### Crystals of space group P422 that contain oxygen: lattice parameter a and density

Below are the lattice parameter a and density for 7 crystals of space group P422 that contain oxygen, calculated with PBE as implemented in VASP. The volumes from PBE are generally a little larger than measured ones, and the densities correspondingly a little too low. Calculations like these do not tell us whether all of these crystals can actually be made, and some of them exist only on paper.

```
crystal    a (Å)  density (g/cm³)
ZrHfNb2O8   5.13             7.23
ZrHfGe2O8   5.16             7.16
HfTi2MoO8   5.02             6.70
HfTi2GeO8   5.00             6.48
ZrHfTi2O8   5.11             6.40
ZrHfSi2O8   5.10             6.37
HfTi2VO8    4.99             6.25
```

Of all the entries, ZrHfGe2O8 shows the largest lattice parameter a (5.16 Å) and HfTi2VO8 the smallest (4.99 Å). On the whole, a larger lattice parameter a goes along with a higher density in this set. This does not hold for ZrHfTi2O8 and HfTi2MoO8: the lattice parameter a of ZrHfTi2O8 is larger (5.11 Å compared with 5.02 Å), but its density is lower, 6.40 g/cm³ against 6.70 g/cm³. Taking only the 4 crystals that contain zirconium, the average lattice parameter a is 5.12 Å, compared with 5.00 Å for those that do not.